Values of estimated Vickers hardness and Debye temperature for 7 crystals of space group Pm. They were calculated in MACE 0.3.16 with MACE-MPA-0.

| crystal | estimated Vickers hardness (GPa) | elastic Debye temperature (K) |
|---|---|---|
| AlGaPN | 7.98 | 495.1 |
| AlIn2As3 | 3.64 | 246.3 |
| Ga5In3N8 | 10.82 | 471.1 |
| AlGa2As2N | 4.92 | 323.9 |
| Si2SnN4 | 9.99 | 556.3 |
| Al2GaIn3Sb3As3 | 3.36 | 227.9 |
| Ga2B2Sb3As | 5.04 | 288.5 |

Debye temperature and estimated Vickers hardness tend to rise together. Where the Debye temperature is higher, the estimated Vickers hardness is mostly higher. AlGaPN goes against this: its Debye temperature is higher than that of Ga5In3N8 (495.1 K against 471.1 K), yet its estimated Vickers hardness is lower (7.98 GPa against 10.82 GPa). Si2SnN4 has the highest Debye temperature in the table, 556.3 K. Al2GaIn3Sb3As3 has the lowest Debye temperature, 227.9 K.